**Calculated mean nearest-neighbour distance and density across crystals that contain strontium**

VASP was used to compute the mean nearest-neighbour distance and density of 11 crystals that contain strontium with PBE. The table collects the results. One column needs no calculation. The mean atomic mass comes straight from the formula.

```
crystal	mean nearest-neighbour distance (Å)	density (g/cm³)	mean atomic mass (u)
SrCaPb2O6 (P4/mmm)	2.31	6.82	63.81
SrTaNO2 (I4/mcm)	2.16	7.89	62.91
BaSrCl4 (Pmmn)	3.07	3.25	61.12
BaSrHfNbO6 (P4_2/mmc)	2.22	7.00	59.23
Sr2TaSnO6 (Fm-3m)	2.21	6.43	57.09
BaSrCuWO6 (I-4)	2.11	7.03	56.83
BaSrCuO3 (Imm2)	2.18	5.67	56.08
SrAgSi3 (I4mm)	2.70	4.65	55.95
Ba2SrHfTi2O9 (P3m1)	2.15	6.47	52.03
SrAlInS4 (Ama2)	2.42	3.34	51.09
Sr3Nb2SnO9 (P4/mmm)	2.20	5.78	47.42
```

At the top for mean nearest-neighbour distance stands BaSrCl4, with 3.07 Å. At the bottom stands BaSrCuWO6, with 2.11 Å. There is a clear trend. A larger mean nearest-neighbour distance tends to come with a lower density. A few crystals may break it. Not every crystal fits. SrCaPb2O6 has a larger mean nearest-neighbour distance than BaSrCuO3, 2.31 Å against 2.18 Å. Yet its density is higher, 6.82 g/cm³ against 5.67 g/cm³. A further case involves BaSrHfNbO6 and Ba2SrHfTi2O9. With a mean nearest-neighbour distance of 2.22 Å, BaSrHfNbO6 is ahead of Ba2SrHfTi2O9, which has 2.15 Å. But the density of BaSrHfNbO6 comes to 7.00 g/cm³, and that of Ba2SrHfTi2O9 to 6.47 g/cm³. So the density of BaSrHfNbO6 is higher. Similar mean nearest-neighbour distance does not mean similar density. SrTaNO2 and BaSrCuO3 show this, with a mean nearest-neighbour distance of 2.16 Å and 2.18 Å but a density of 7.89 g/cm³ and 5.67 g/cm³. Whether all of these crystals can be made is a separate question. These calculations do not answer it. Some of the crystals are known only on paper.